Table of outward shift of the neighbours and maximum shift of a host atom for point defects in crystals that contain gallium

The table lists the outward shift of the neighbours and maximum shift of a host atom of 15 point defects in crystals that contain gallium. All values were calculated with r2SCAN in the unnamed plane-wave code.

```
crystal,crystal structure,defect,mean outward shift of neighbours (Å),max. shift of a host atom (Å)
TiGaCl6,–,"Ti vacancy, sheet, cell of 31 atoms",0.19,1.0
GaInSbP,P222_1,"P vacancy, cell of 31 atoms",0.11,0.7
Ga2AsP,Cm,"As vacancy (site 2 of 2), cell of 31 atoms",-0.18,0.5
Ga6PN5,Cm,"N vacancy (site 2 of 5), cell of 23 atoms",-0.09,0.4
Al2Ga5Sb7,Imm2,"Al vacancy, cell of 27 atoms",-0.27,0.4
GaAlSb2,C2/m,"Al vacancy, cell of 31 atoms",0.00,0.3
Al2GaInO6,R3,"Ga vacancy, cell of 39 atoms",0.18,0.3
Ga2BP3,Cc,"B-on-Ga antisite (site 1 of 2), cell of 36 atoms",-0.24,0.3
GaInBiAs,R3m,"As-on-Bi antisite, cell of 28 atoms",-0.20,0.2
LaMgGa,P-62m,"La-on-Ga antisite (next to 6 La and 3 Mg), cell of 27 atoms",0.11,0.2
Zn3Ga2Se6,R3,"Ga vacancy (site 1 of 2), cell of 43 atoms",-0.12,0.2
Al5GaAs2P4,P3m1,"Ga-on-P antisite (site 1 of 4), cell of 36 atoms",0.10,0.1
TiGa3,Cu3Au type,"Ti vacancy, cell of 31 atoms",-0.08,0.1
GaP,zinc blende,"Ga vacancy, cell of 31 atoms",-0.07,0.1
GaPt5P,P4/mmm,"Ga vacancy, cell of 27 atoms",-0.02,0.0
```

The Ti vacancy in TiGaCl6 has the largest outward shift of the neighbours in the table, at 0.19 Å. The Al vacancy in Al2Ga5Sb7 has the smallest outward shift of the neighbours, at -0.27 Å. Looking at the maximum shift of a host atom and the outward shift of the neighbours together, we find no clear relation between them.